## Table of Poisson's ratio, volume per atom, estimated Vickers hardness and transverse speed of sound for crystals of space group Pmm2

The following table holds calculated values of the Poisson's ratio, volume per atom, estimated Vickers hardness and transverse speed of sound for 8 crystals of space group Pmm2. The calculations were done with SevenNet-l3i5 in SevenNet.

| crystal | Poisson's ratio | volume per atom (Å³) | estimated Vickers hardness (GPa) | transverse speed of sound (km/s) |
|---|---|---|---|---|
| Al4SbAsP2 | 0.29 | 23.630 | 4.8 | 3.13 |
| Al3InSb2As2 | 0.33 | 28.526 | 3.1 | 2.17 |
| Ga4SbAsP2 | 0.28 | 23.496 | 4.6 | 2.55 |
| Si7Sn | 0.27 | 22.051 | 5.9 | 3.63 |
| Al3BSb2As2 | 0.32 | 24.226 | 3.8 | 2.46 |
| Si7C | 0.29 | 17.701 | 7.1 | 4.39 |
| In3SbAsP | 0.30 | 30.657 | 3.2 | 2.01 |
| SiGe | 0.29 | 21.908 | 5.9 | 3.20 |

A tendency can be seen for the volume per atom to be smaller where the transverse speed of sound is higher. This does not hold for Al4SbAsP2 and Ga4SbAsP2. The transverse speed of sound of Al4SbAsP2 is higher (3.13 km/s against 2.55 km/s), but its volume per atom is larger, at 23.630 Å³ against 23.496 Å³. A mean volume per atom of 20.553 Å³ is found for the 3 crystals that contain silicon, compared with 26.107 Å³ for the rest.

These results say nothing about whether each crystal can be made, and some of the crystals exist only on paper.